**Data on density and band gap for crystals that contain cadmium**

Calculations with r2SCAN in VASP gave the density and band gap shown here for 6 crystals that contain cadmium. The mean atomic mass follows directly from the formula of each crystal and is not a result of the calculations.

| crystal | density (g/cm³) | mean atomic mass (u) | band gap (eV) |
|---|---|---|---|
| LaCeCd3Pb3 (P-4m2) | 9.461 | 154.7 | 0.000 |
| CdHg3SeS3 (Amm2) | 6.878 | 111.2 | 0.000 |
| CdAg3 (Cu3Au type) | 10.068 | 109.0 | 0.000 |
| ZnCdTe2 (Pmn2_1) | 5.659 | 108.2 | 1.367 |
| ZnCd5Se6 (C2/m) | 6.696 | 91.8 | 0.366 |
| Al2CdSnO6 (P-6m2) | 5.136 | 38.1 | 0.000 |

Al2CdSnO6 has the lowest density in the table, at 5.136 g/cm³. The highest density, 10.068 g/cm³, is found for CdAg3. Crystals with a higher density tend to have a higher mean atomic mass.

Against the trend, CdAg3, although its density (10.068 g/cm³) is higher than that of LaCeCd3Pb3 (9.461 g/cm³), has a mean atomic mass of 109.0 u, which is lower than the 154.7 u of LaCeCd3Pb3. That LaCeCd3Pb3 is less dense than CdAg3 despite heavier atoms is due to the volume per atom, which is 27.157 Å³ in LaCeCd3Pb3 and 17.979 Å³ in CdAg3.